For 7 crystals that contain sulfur, the maximum atomic spin moment and effective hole mass were calculated in VASP 6.6.1 at the PBEsol level and are listed below.

| crystal | max. spin moment of an atom (μB) | hole mass (mₑ) |
|---|---|---|
| MnHgS2 (Cm) | 4.05 | 1.1 |
| MnSO4 (Cmcm) | 4.52 | 1.2 |
| KMnAgS2 (I-4m2) | 4.17 | 1.6 |
| NaCrS2 (R-3m) | 2.89 | 2.0 |
| MgMn3S4 (P-4m2) | 3.92 | 2.1 |
| Ni3SO6 (R3) | 1.39 | 2.4 |
| KCrSb2S7 (C2) | 2.70 | 3.7 |

At the top of the maximum atomic spin moment range sits MnSO4 with 4.52 μB. At the bottom is Ni3SO6 with 1.39 μB. Maximum atomic spin moment and effective hole mass tend to move in opposite directions here, with some exceptions. One exception: MnSO4 has the larger maximum atomic spin moment (4.52 μB against 4.05 μB for MnHgS2), yet its effective hole mass (1.2 mₑ) is larger than that of MnHgS2 (1.1 mₑ).